For each of 10 point defects in crystals that contain aluminium, the table shows the distance to the site's neighbours and change in volume per atom. These figures were computed with MACE-MPA-0, using MACE 0.3.16.

| crystal | crystal structure | defect | mean distance to neighbours (Å) | change in volume (%) |
|---|---|---|---|---|
| La2Al7Cu | P4mm | 10% Ba | 3.473 | 1.06 |
| Al | fcc | 1.85% Cd | 2.911 | 0.76 |
| Al2InAsP2 | Cm | 25% Se | 2.660 | 1.81 |
| Al2S3 | P6_1 | P-doped, cell of 30 atoms | 2.334 | 0.62 |
| AlGaIn2N4 | I-4 | 25% Cd | 2.243 | 1.07 |
| HfAl2CdO6 | P-3m1 | Zn-doped, cell of 40 atoms | 2.195 | -1.73 |
| InAlN2 | P3m1 | 5.56% O, +1% biaxial strain in the (0001) plane | 2.130 | 0.16 |
| Ga3AlN4 | Cm | Fe-doped, cell of 32 atoms | 1.999 | 0.33 |
| AlCuSnO4 | Imma | 12.5% N | 1.900 | -0.81 |
| Al2GaN3 | P6_3mc | 25% Si | 1.858 | -0.55 |

Crystals with a larger distance to the site's neighbours tend to have a larger change in volume per atom as well. Not every crystal fits. La2Al7Cu with 10% Ba has the larger distance to the site's neighbours (3.473 Å, against 2.660 Å for Al2InAsP2 with 25% Se) but the smaller change in volume per atom (1.06 %, against 1.81 %). Crystals that contain nitrogen, 4 in all, average 2.058 Å in distance to the site's neighbours, against 2.579 Å for the rest.